We calculated the density of states near the Fermi level and mean nearest-neighbour distance of 8 films that contain tantalum with rev-vdW-DF2, running CP2K, and the values are set out in the table below.

| crystal | crystal structure | film | DOS within 0.2 eV of the Fermi level (states/eV per atom) | mean nearest-neighbour distance (Å) |
|---|---|---|---|---|
| Zr2TaN3(10-10) | – | 8 Å, Ta at the surface | 0.3 | 2.202 |
| HfTa2C3(001) | I4/mmm | 20.2 Å | 0.3 | 2.198 |
| Hf2TaC3(001) | Immm | 14.5 Å | 0.3 | 2.221 |
| TaNbWGe6(001) | – | 14 Å, W at the surface | 0.5 | 2.607 |
| Hf3Ta2W5C5(11-20) | – | 8 Å, Ta at the surface | 0.6 | 2.109 |
| Ta2NbGe6(001) | – | 14 Å, Ta at the surface | 0.6 | 2.626 |
| TaNb3Ru4(010) | – | 12 Å, Nb at the surface | 0.9 | 2.641 |
| Hf2Ta3(100) | C2/m | 13.8 Å | 1.3 | 2.798 |

Averaged over the 3 crystals that contain carbon, the density of states near the Fermi level came to 0.4 states/eV per atom, against 0.7 states/eV per atom for the remaining crystals. As a tendency, the mean nearest-neighbour distance increased along with the density of states near the Fermi level across the table. One exception was Hf3Ta2W5C5(11-20): its density of states near the Fermi level was higher than that of Hf2TaC3(001) (0.6 states/eV per atom against 0.3 states/eV per atom), yet its mean nearest-neighbour distance, 2.109 Å, was smaller than the 2.221 Å of Hf2TaC3(001).